Listed below are 11 silicon vacancies, each with its outward shift of the neighbours and maximum shift of a host atom as calculated with PET-OMat-S in UPET.

\begin{tabular}{lrrrr}
\hline
crystal & crystal structure & defect & mean outward shift of neighbours (Å) & max. shift of a host atom (Å) \\
\hline
Si13Ge3 & R3m & Si vacancy (site 3 of 5), cell of 31 atoms & 0.21 & 0.88 \\
Nb2Si3C5 & Imm2 & Si vacancy (site 2 of 2), cell of 29 atoms & 0.33 & 0.39 \\
SiGe5 & Imm2 & Si vacancy, cell of 29 atoms & -0.29 & 0.34 \\
ZrSi2Ge3N8 & R-3m & Si vacancy, cell of 27 atoms & 0.26 & 0.31 \\
Si5Ge3 & P-43m & Si vacancy (next to 3 Ge and 1 Si), cell of 31 atoms & -0.22 & 0.27 \\
W3Si4Ge2 & I4/mmm & Si vacancy (next to 4 Ge, 1 Si and 5 W), cell of 35 atoms & -0.03 & 0.21 \\
OsSi & P2\_13 & Si vacancy, cell of 31 atoms & 0.02 & 0.12 \\
Si15Ge & Amm2 & Si vacancy (site 6 of 8), cell of 31 atoms & -0.10 & 0.11 \\
ZrHf2TiSi8 & C222 & Si vacancy (next to 2 Hf, 9 Si, 1 Ti and 2 Zr), cell of 23 atoms & -0.01 & 0.07 \\
Ni2Si3 & P6\_3/mmc & Si vacancy (6-fold site), cell of 39 atoms & 0.05 & 0.05 \\
Mn2MoSi & Heusler & Si vacancy, cell of 31 atoms & -0.01 & 0.03 \\
\hline
\end{tabular}

In this table the maximum shift of a host atom and the outward shift of the neighbours show no clear relation. At the top of the range in outward shift of the neighbours stands the Si vacancy in Nb2Si3C5 with 0.33 Å, while the Si vacancy in SiGe5, with -0.29 Å, sits at the bottom.